### Table of formation energies for crystals that contain zirconium

What follows are calculated formation energies for 17 crystals that contain zirconium. I did the calculations in VASP at the RPA@r2SCAN level. I should mention that the geometries were relaxed beforehand with r2SCAN. The mean atomic mass is not something I calculated. It follows directly from the formula.

| crystal | structure | mean atomic mass (u) | formation energy (eV/atom) |
|---|---|---|---|
| ZrAl2B6 | R-3m | 23.3 | −0.2903 |
| ZrTiO4 | I-4m2 | 33.8 | −3.3702 |
| ZrTi5O6 | P-62m | 35.5 | −2.7111 |
| ZrSiC2 | P-4m2 | 35.8 | 0.0337 |
| ZrTi3N4 | I4/mmm | 36.4 | −1.7409 |
| ZrO2 | fluorite | 41.1 | −3.6507 |
| ZrO2 | P4_2/nmc | 41.1 | −3.6695 |
| Zr3SnO8 | I-42m | 43.4 | −3.2055 |
| ZrSnO4 | I4_1/a | 45.7 | −2.7415 |
| Ba2ZrTiO6 | Fm-3m | 51.0 | −3.4775 |
| ZrNi2Si2 | I4/mmm | 53.0 | −0.7446 |
| LiZrAlPd | F-43m | 57.9 | −0.6625 |
| Ba2ZrPbO6 | Fm-3m | 66.9 | −2.7688 |
| ZrHfNbN3 | P3m1 | 67.4 | −1.5685 |
| ZrRhAs | half-Heusler | 89.7 | −1.0743 |
| ZrAlAu | half-Heusler | 105.1 | −0.5618 |
| ZrIrAs | half-Heusler | 119.5 | −0.9776 |

As far as I can tell, knowing the formation energy of a crystal in this set tells you little about its mean atomic mass. If I take only the 8 crystals that contain oxygen, the formation energy averages −3.1993 eV/atom. The others average −0.8430 eV/atom. Of all the crystals here, ZrSiC2 has the highest formation energy, 0.0337 eV/atom, and ZrO2 (P4_2/nmc) the lowest formation energy, −3.6695 eV/atom.